Listed below are the outward shift of the neighbours and maximum shift of a host atom of 14 point defects in crystals that contain oxygen, as calculated with PET-OMat-S using UPET.

| crystal | crystal structure | defect | mean outward shift of neighbours (Å) | max. shift of a host atom (Å) |
|---|---|---|---|---|
| SiO2 | Fddd | Si vacancy, cell of 35 atoms | −0.032 | 0.77 |
| Mg3Zn4O7 | R3m | Zn vacancy (site 2 of 4), cell of 41 atoms | 0.252 | 0.25 |
| Mg2SiO4 | spinel | Mg vacancy, cell of 27 atoms | 0.095 | 0.14 |
| GaIn3O6 | R3 | In vacancy (site 3 of 3), cell of 39 atoms | 0.201 | 0.37 |
| ZrTiO4 | Pnc2 | Zr-on-Ti antisite, cell of 24 atoms | 0.124 | 0.14 |
| YGaIn2O6 | R3 | In vacancy (site 1 of 2), cell of 39 atoms | 0.248 | 0.38 |
| YScTa2O8 | P2 | Sc-on-Ta antisite (site 2 of 2), cell of 24 atoms | 0.093 | 0.12 |
| Na5Ag3O4 | I4/mmm | Na-on-Ag antisite (site 1 of 2), cell of 24 atoms | 0.052 | 0.07 |
| Sn3PbO8 | Cmmm | Sn vacancy (site 2 of 2), cell of 23 atoms | 0.048 | 0.07 |
| WO3 | P6/mmm | O vacancy (site 2 of 2), cell of 23 atoms | 0.056 | 0.10 |
| ScGaO3 | R32 | Sc vacancy, cell of 39 atoms | 0.230 | 0.41 |
| LiLa2FeO6 | R-3 | Fe-on-La antisite, cell of 40 atoms | −0.088 | 0.46 |
| ReWO6 | P4/mmm | Re vacancy, cell of 31 atoms | 0.069 | 0.18 |
| In3BiO6 | R3 | In vacancy (site 3 of 3), cell of 29 atoms | 0.249 | 0.37 |

A systematic dependence of the outward shift of the neighbours on the maximum shift of a host atom cannot be identified from these data.